Below are mean nearest-neighbour distance, minimum direct gap and electron affinity of 7 sheets that contain tellurium. They come from PBE calculations run in SIESTA.

| crystal | mean nearest-neighbour distance (Å) | minimum direct gap (eV) | electron affinity (eV) |
|---|---|---|---|
| Bi2Te3 | 3.14 | 1.297 | 4.408 |
| Sb2Te3 | 3.08 | 0.954 | 4.282 |
| GeSnSb4Te8 | 3.06 | 0.903 | 4.240 |
| BiSbTe2Se | 3.05 | 1.034 | 4.413 |
| Y2Te3 | 3.04 | 1.940 | 4.574 |
| ScSbTe3 | 2.95 | 0.989 | 4.778 |
| As2Te3 | 2.77 | 0.728 | 4.132 |

As a tendency, a larger electron affinity goes with a larger minimum direct gap. ScSbTe3 and Bi2Te3 go against the tendency. The electron affinity is larger for ScSbTe3, at 4.778 eV against 4.408 eV. Its minimum direct gap is still smaller, at 0.989 eV against 1.297 eV. The mean minimum direct gap is 0.970 eV among the 4 crystals that contain antimony. It is 1.322 eV among the others.